I calculated the density and mean nearest-neighbour distance of 13 crystals that contain oxygen with SevenNet-0+D3(BJ) in SevenNet 0.13.0 and list the results in the table below. Note on the mass column: these values follow from the formulas and were not computed.

| crystal | density (g/cm³) | mean atomic mass (u) | mean nearest-neighbour distance (Å) |
|---|---|---|---|
| CdO (wurtzite) | 6.4 | 64 | 2.2083 |
| ZrGePb2O6 (Pmm2) | 8.0 | 67 | 2.0108 |
| ZrSiO4 (I4_1/a) | 5.1 | 31 | 1.7427 |
| TiWO5 (I4mm) | 4.2 | 45 | 1.8703 |
| ScGaO3 (Cm) | 4.8 | 33 | 1.9500 |
| MgSiO3 (R3c) | 4.0 | 20 | 1.8025 |
| InOF (Fddd) | 6.4 | 50 | 2.1577 |
| Mg4CdO5 (Immm) | 4.7 | 29 | 2.0983 |
| ScGa2Cu3O6 (C2/m) | 5.6 | 39 | 1.8953 |
| SiO2 (P1) | 1.9 | 20 | 1.6245 |
| Ca3GeO (Pm-3m) | 3.4 | 42 | 2.5337 |
| Zr3PbO8 (Cmmm) | 6.3 | 51 | 2.1248 |
| ZrO2 (Pca2_1) | 5.9 | 41 | 2.1025 |

I find the largest mean nearest-neighbour distance for Ca3GeO and the smallest for SiO2, at 2.5337 Å and 1.6245 Å respectively. A larger mean nearest-neighbour distance mostly goes along with a higher mean atomic mass in this set. An exception is found for Ca3GeO and ZrGePb2O6: the mean nearest-neighbour distance of Ca3GeO is larger (2.5337 Å against 2.0108 Å), yet its mean atomic mass is lower (42 u against 67 u). I find a similar mean nearest-neighbour distance for Mg4CdO5 and Zr3PbO8, 2.0983 Å against 2.1248 Å, while the mean atomic mass separates them clearly, 29 u against 51 u.